Computed gap between filled and empty levels and defect formation energy of point defects in crystals that contain oxygen

We calculated the gap between filled and empty levels and defect formation energy of 15 point defects in crystals that contain oxygen with PBE in GPAW, and the table collects the results.

| crystal | crystal structure | defect | gap between filled and empty levels (eV) | defect formation energy (eV) |
|---|---|---|---|---|
| ZnCu2O4 | I4_1/amd | Cu-on-Zn antisite, cell of 28 atoms | 0.101 | 1.97 |
| MgZn3O4 | I-42m | Mg-on-Zn antisite (site 1 of 2), cell of 32 atoms | 1.412 | -2.37 |
| HfGe2SnO8 | I-4 | O vacancy (2-fold site), cell of 23 atoms | 1.612 | 3.55 |
| Mg2CdO3 | I-4m2 | O vacancy (next to 4 Mg), cell of 29 atoms | 0.322 | 5.66 |
| YTaO4 | P2/c | Ta vacancy, cell of 23 atoms | 0.038 | 17.11 |
| Ba2SrO3 | P-3m1 | Cu interstitial, cell of 25 atoms | 0.000 | 3.73 |
| ZrTiO4 | Pnc2 | Zr vacancy, cell of 23 atoms | 0.092 | 16.15 |
| CuAgO | Cmme | Cu-on-Ag antisite, cell of 24 atoms | 0.264 | -0.32 |
| MnCO3 | R-3c | Mn vacancy, cell of 39 atoms | 0.000 | 1.94 |
| Zr3GeO8 | I-42m | Zr vacancy (4-fold site), cell of 23 atoms | 0.079 | 16.22 |
| InCu7O4 | P2/m | Cu vacancy (site 4 of 4), cell of 23 atoms | 0.000 | -0.06 |
| RbNbO3 | P4mm | Rb interstitial, cell of 31 atoms | 0.000 | 3.04 |
| Na5Ag3O4 | I4/mmm | Na-on-Ag antisite (site 1 of 2), cell of 24 atoms | 0.490 | -1.27 |
| Sc2AlInO6 | R3 | In vacancy, cell of 39 atoms | 0.314 | 7.17 |
| CaMn2O4 | C2/c | Mn-on-Ca antisite, cell of 28 atoms | 1.109 | 4.37 |

Sorting the crystals by gap between filled and empty levels gives no clear pattern in their defect formation energy.

Only neutral defects appear, and their energies are taken relative to the pure elements.